I calculated the mean nearest-neighbour distance and formation energy of 10 crystals of space group Imm2 that contain nitrogen with PBE+D4, running CP2K, and set out the values in the table below.

```
crystal,mean nearest-neighbour distance (Å),formation energy (eV/atom)
Ga3AsN2,2.04,-0.2872
Ga3SbPN,2.25,-0.0808
In3AsN2,2.26,0.0645
Ga4PN3,1.97,-0.1261
Al3SbPN,2.21,-0.3848
Al3AsN2,1.99,-0.9418
AlGa2As2N,2.22,-0.3170
P3N5,1.67,-0.3560
In3SbPN,2.45,0.0944
B4PN3,1.51,-0.5486
```

On the whole, crystals with a larger mean nearest-neighbour distance also have a higher formation energy, although the rule is not without exceptions. Consider Al3SbPN and Ga4PN3. The mean nearest-neighbour distance is 2.21 Å for Al3SbPN and 1.97 Å for Ga4PN3, so Al3SbPN has the larger mean nearest-neighbour distance. Its formation energy, however, is lower: -0.3848 eV/atom, as against -0.1261 eV/atom. A steady rise of the formation energy appears in the series Al3AsN2 -0.9418 eV/atom, Ga3AsN2 -0.2872 eV/atom, In3AsN2 0.0645 eV/atom, in which only one element changes, moving down a group. Averaged over the 3 crystals that contain aluminium, the formation energy is -0.5479 eV/atom. For the remaining crystals the mean is -0.1771 eV/atom.